This covers 6 crystals of space group Pm-3m. The elastic constant C11 and elastic constant C12 in the table were all obtained from PET-OMat-S+D3(BJ) calculations in UPET.

```
crystal,C11 (GPa),C12 (GPa)
Ca3AsN,156.74,22.1
Ca3SbN,139.90,24.3
Sr3NCl3,112.14,11.8
Sr3AsCl3,89.12,8.1
Ca3BiCl3,79.03,7.9
Sr3SbCl3,76.28,5.9
```

The elastic constant C12 ranges from 5.9 GPa for Sr3SbCl3 up to 24.3 GPa for Ca3SbN. Crystals with a higher elastic constant C12 mostly have a higher elastic constant C11 as well, though not in every case. Ca3SbN and Ca3AsN go against it. The elastic constant C12 of Ca3SbN is higher than that of Ca3AsN (24.3 GPa and 22.1 GPa), but the elastic constant C11 of Ca3SbN is lower: 139.90 GPa compared with 156.74 GPa.